For this report I calculated the band gap and mean nearest-neighbour distance of 9 crystals that contain lithium, using LDA in SIESTA, and the results are gathered in the table below. Measured band gaps are usually larger than those calculated with LDA.

| crystal | structure | band gap (eV) | mean nearest-neighbour distance (Å) |
|---|---|---|---|
| NaLi2Pb | Heusler | 0.000 | 2.96 |
| Li3PS4 | I-42m | 2.638 | 2.18 |
| Li3ClO | Pm-3m | 4.840 | 2.06 |
| NaLi2Te3 | P-62m | 0.000 | 2.95 |
| K3LiNb4O12 | R3m | 1.899 | 2.04 |
| BaCaLi2H6 | Fm-3m | 1.538 | 2.03 |
| Li3In | Fm-3m | 0.000 | 2.80 |
| Li2MgO2 | P-3m1 | 5.280 | 1.94 |
| LiO | P6_3/mmc | 2.072 | 1.77 |

In most cases a larger band gap goes with a smaller mean nearest-neighbour distance. Li3PS4 and BaCaLi2H6 are a case where the tendency fails, since Li3PS4 has the larger band gap (2.638 eV compared with 1.538 eV) but a mean nearest-neighbour distance that is larger (2.18 Å compared with 2.03 Å). Looking at the mean nearest-neighbour distance, the two ends of the range are NaLi2Pb at 2.96 Å and LiO at 1.77 Å.